# Crystals that contain mercury: computed density and minimum optical phonon frequency

Here are the calculated density and minimum optical phonon frequency for 18 crystals that contain mercury, obtained with MACE-MPA-0 in MACE.

| crystal | density (g/cm³) | min. optical phonon at Γ (cm⁻¹) |
|---|---|---|
| Na12CuAgHg2O8 (Amm2) | 3.596 | −32.6 |
| K2HgSnBr6 (P4/mmm) | 3.882 | −44.2 |
| KCuHgI4 (P222) | 4.052 | 26.0 |
| Ca2Ga2HgO6 (R-3m) | 4.607 | −201.1 |
| Mn2HgS3 (P3m1) | 4.680 | 19.5 |
| Zn2HgS3 (P6_3mc) | 5.303 | 23.7 |
| Zn3HgTeS3 (Cm) | 5.381 | 29.8 |
| Ba2Al2HgO6 (R-3m) | 5.407 | −123.7 |
| KHgSe (C2/m) | 5.505 | 35.0 |
| ZnCd2HgSe4 (Pm) | 5.840 | 23.3 |
| MgHg3Se4 (Pm) | 6.508 | 18.9 |
| Cd4Hg2Se3S3 (P-3m1) | 7.236 | −112.1 |
| Sr2HgOsO6 (Fm-3m) | 7.371 | −213.8 |
| HgPb2B2O6 (R-3m) | 7.871 | −76.2 |
| Cd3Hg3Te5S (Pmmm) | 7.904 | −42.0 |
| Mg2ZnHg3O6 (C2/m) | 7.965 | 76.9 |
| Zr4CoHg (I422) | 8.413 | 28.9 |
| AlGaHg2O4 (P-3m1) | 8.818 | −93.4 |

For this set, the minimum optical phonon frequency and the density appear unrelated. Averaged over the 4 crystals that contain zinc, the minimum optical phonon frequency is 38.4 cm⁻¹, against −57.9 cm⁻¹ for the rest. In the phonon table, negative frequencies stand for imaginary ones. Where one appears, the structure is not stable in this form.